A comparison of volume per atom, Poisson's ratio, formation energy and shear modulus across crystals that contain lanthanum

The volume per atom, Poisson's ratio, formation energy and shear modulus shown below were computed for 16 crystals that contain lanthanum using SevenNet-l3i5 in SevenNet.

```
crystal               volume per atom (Å³)  Poisson's ratio  formation energy (eV/atom)  shear modulus (GPa)
La2AsO2 (I4/mmm)                     21.07           0.2813                     -2.7117                27.65
LaYScAlO6 (R3)                       12.09           0.2836                     -3.3747                77.97
KLaZr2O6 (P4/mmm)                    14.58           0.2851                     -3.1331                77.46
La2ScAlO6 (Cm)                       15.51           0.3213                     -3.3108                45.72
LaAs3O9 (C222_1)                     16.25           0.3273                     -1.6583                19.52
La2TiSnO6 (R-3)                      14.64           0.3347                     -2.7948                33.66
La4B2N3O2 (Cm)                       14.77           0.3382                     -1.8529                49.03
LaNiPt4 (Cmmm)                       18.19           0.3477                     -0.7138                55.16
LaAl2Pb2 (P-3m1)                     28.88           0.3552                     -0.0977                15.20
LaAlAu (P6_3/mmc)                    24.81           0.3556                     -0.7267                19.49
LaLu2YO6 (Pm)                        14.06           0.3595                     -3.5089                41.44
LaTaS2O2 (R-3m)                      17.89           0.3629                     -1.8573                39.02
LaRu3SiGe (P6_3/mmc)                 17.47           0.3675                     -0.5904                53.26
LaTaTe2O2 (R-3m)                     20.79           0.3806                     -1.4882                28.90
CaLaPd4As4 (C2/m)                    19.73           0.4389                     -0.8389                11.99
La3Pd2 (R-3)                         28.32           0.4598                     -0.6742                 3.64
```

Crystals with a larger volume per atom tend to have a higher formation energy as well. An example of an exception is provided by La2AsO2 and LaRu3SiGe. The volume per atom is larger for La2AsO2 (21.07 Å³) than for LaRu3SiGe (17.47 Å³), but the formation energy is lower for La2AsO2, at -2.7117 eV/atom against -0.5904 eV/atom. The formation energy ranges from -3.5089 eV/atom for LaLu2YO6 to -0.0977 eV/atom for LaAl2Pb2. Averaged over the 10 crystals that contain oxygen, the formation energy is -2.5691 eV/atom, while the remaining crystals average -0.6069 eV/atom. Calculations of this kind do not show whether all of these crystals can be made, and some of them exist only on paper.